**A table of volume per atom and density for crystals that contain hafnium**

Below are calculated values of the volume per atom and density for 11 crystals that contain hafnium, obtained with PBEsol in VASP.

```
crystal      structure  volume per atom (Å³)  density (g/cm³)
HfTaCN          Pmn2_1                 11.53           13.876
Ce3HfO8         P4/mmm                 12.44            8.088
HfMoS4            Cmmm                 19.96            5.582
ZrHf2SnO8           P1                 11.59            8.300
Hf2TiNbSi4          Pm                 15.77            8.029
ZrHfO4        P2_12_12                 12.16            7.593
Hf2TiTaSi4        Pmmm                 15.88            9.127
HfNi6Si3Ge3      P-6m2                 12.54            8.482
Hf2CS         P6_3/mmc                 14.44           11.531
Zr3HfTi2N6          Cm                 10.95            7.984
HfWSi2O8          Imm2                  9.76            7.747
```

Across the table, the density ranges from 5.582 g/cm³ for HfMoS4 to 13.876 g/cm³ for HfTaCN. Sorting the crystals by volume per atom gives no clear ordering of the density. Density is the mean atomic mass divided by the volume per atom. With the mass in u and the volume in Å³, multiplying by 1.6605 gives the density in g/cm³.

Whether every one of these crystals can actually be made is not something these calculations show, and some are known only on paper.